Below are the lattice parameter a, heat capacity at 300 K and density of 8 crystals with the rock-salt structure that contain tellurium. Every value was computed with PET-OMAD-S using UPET.

| crystal | a (Å) | isobaric heat capacity at 300 K (J/(K·mol of atoms)) | density (g/cm³) |
|---|---|---|---|
| CaTe | 6.2916 | 25 | 4.472 |
| MgTe | 5.9036 | 24 | 4.904 |
| SrTe | 6.6073 | 25 | 4.956 |
| BaTe | 6.9446 | 25 | 5.254 |
| SnTe | 6.2805 | 25 | 6.604 |
| LaTe | 6.3898 | 25 | 6.785 |
| InTe | 6.1471 | 26 | 6.932 |
| PbTe | 6.4406 | 26 | 8.325 |

On the whole, crystals with a higher density also have a higher heat capacity at 300 K, though the trend is not strict. Comparing MgTe and CaTe shows an exception. The density is higher for MgTe (4.904 g/cm³) than for CaTe (4.472 g/cm³). The heat capacity at 300 K, however, is lower for MgTe (24 J/(K·mol of atoms)) than for CaTe (25 J/(K·mol of atoms)).